# Computed values for crystals of space group I-4 that contain tellurium: lattice parameter a, formation energy and band gap

For 8 crystals of space group I-4 that contain tellurium, the lattice parameter a, formation energy and band gap were calculated with PBE, using the unnamed code, and are collected in the table below. With PBE, calculated band gaps tend to come out smaller than measured values.

```
crystal      a (Å)  formation energy (eV/atom)  band gap (eV)
Li2CdSiTe4  6.4604                       −0.53           1.66
LiIn2CuTe4  6.3715                       −0.45           0.57
KIn2AgTe4   7.1730                       −0.42           0.47
AlGaAg2Te4  6.4084                       −0.32           0.57
GaInHgTe4   6.4148                       −0.30           0.61
ZnHgSiTe4   6.4027                       −0.19           1.07
CdCu2GeTe4  6.1840                       −0.17           0.00
GaAuGeTe4   6.1217                       −0.17           0.27
```

Crystals with a larger lattice parameter a tend to have a lower formation energy, though not without exception. An exception can be seen in GaInHgTe4 and LiIn2CuTe4. With a lattice parameter a of 6.4148 Å against 6.3715 Å, GaInHgTe4 has the larger lattice parameter a, and still its formation energy is higher: −0.30 eV/atom against −0.45 eV/atom for LiIn2CuTe4. Although LiIn2CuTe4 and ZnHgSiTe4 are nearly equal in lattice parameter a, 6.3715 Å against 6.4027 Å, they differ clearly in formation energy, −0.45 eV/atom against −0.19 eV/atom. Averaged over the 3 crystals that contain indium, the lattice parameter a comes to 6.6531 Å, compared with 6.3154 Å for the rest. The largest lattice parameter a belongs to KIn2AgTe4, at 7.1730 Å. The smallest lattice parameter a belongs to GaAuGeTe4, at 6.1217 Å.